### Results for crystals of three elements: band gap, effective electron mass and effective hole mass

The table below lists the band gap, effective electron mass and effective hole mass of 10 crystals of three elements, calculated with revPBE in Quantum ESPRESSO 7.5. The structures were taken from an earlier relaxation with PBE.

| crystal | structure | band gap (eV) | electron mass (mₑ) | hole mass (mₑ) |
|---|---|---|---|---|
| MgAl2O4 | R3m | 4.53 | 0.375 | 2.031 |
| NbAlO4 | I4_1/a | 2.97 | 1.869 | 1.069 |
| Y2ZnO4 | R3m | 2.44 | 0.406 | 2.617 |
| ScGaN2 | R-3m | 1.51 | 0.523 | 0.637 |
| Si5SnC6 | Cm | 1.41 | 0.299 | 0.568 |
| Na3Li3P2 | P3m1 | 1.17 | 0.173 | 0.508 |
| Na3Li3Sb2 | P3m1 | 0.98 | 0.128 | 0.345 |
| Na3Li3As2 | P3m1 | 0.73 | 0.112 | 0.321 |
| ZnSiN2 | P3m1 | 0.65 | 0.222 | 0.613 |
| Zn2TeSe | P3m1 | 0.55 | 0.092 | 0.220 |

The effective hole mass ranges from 0.220 mₑ for Zn2TeSe to 2.617 mₑ for Y2ZnO4. A crystal with a larger effective electron mass usually also has a larger effective hole mass, with some exceptions. NbAlO4 and Y2ZnO4 run against this tendency. NbAlO4 has the larger effective electron mass of the two (1.869 mₑ and 0.406 mₑ), while its effective hole mass is smaller (1.069 mₑ and 2.617 mₑ). Another counterexample is given by ScGaN2 and MgAl2O4. With 0.523 mₑ, the effective electron mass of ScGaN2 is larger than the 0.375 mₑ of MgAl2O4, whereas the effective hole mass of ScGaN2, 0.637 mₑ, is smaller than that of MgAl2O4, 2.031 mₑ. The mean effective hole mass is 1.906 mₑ among the 3 crystals that contain oxygen and 0.459 mₑ among the others.